**Band gap, volume per atom and effective electron mass across crystals of space group Cm**

We calculate the band gap, volume per atom and effective electron mass of 15 crystals of space group Cm with r2SCAN, running the unnamed code, and collect the results in this table. We derive the mean atomic mass from the chemical formula, not from the calculations.

```
crystal,band gap (eV),volume per atom (Å³),electron mass (mₑ),mean atomic mass (u)
Al2GaCd3Sb3Te3,1.0,31.953,0.1,101
Ga3AlN4,2.9,11.131,0.2,37
In2SiGeO7,3.2,12.453,0.3,40
HfTiPb2N4,2.3,16.945,0.5,87
ScAlGa4N6,2.8,11.689,0.2,36
MgCd3HgSe5,0.9,28.445,0.1,96
Mg2Cd2TeS3,1.5,26.295,0.2,62
Cs4GeSnICl11,2.1,32.862,0.6,69
YAlGaN3,2.7,12.800,0.6,38
MgZnO2,2.6,11.806,0.3,30
K2Na2H4Se3S,3.1,22.637,0.4,33
La5YO9,4.3,15.969,1.3,62
Y2SiGeO7,5.1,13.559,0.5,36
Al2InB3SbAs5,0.6,19.822,0.1,58
AlIn5As2P4,1.1,25.631,0.1,73
```

The table's largest volume per atom belongs to Cs4GeSnICl11 (32.862 Å³), its smallest to Ga3AlN4 (11.131 Å³). Crystals with a larger volume per atom mostly have a higher mean atomic mass as well. The tendency does not hold for K2Na2H4Se3S and In2SiGeO7. Although K2Na2H4Se3S has a larger volume per atom (22.637 Å³, against 12.453 Å³ for In2SiGeO7), its mean atomic mass of 33 u is lower than the 40 u of In2SiGeO7. For the 3 crystals that contain cadmium, the volume per atom averages 28.898 Å³, compared with 17.275 Å³ for the rest.

Whether all of these crystals can be made lies outside what these calculations show. Some are known only on paper.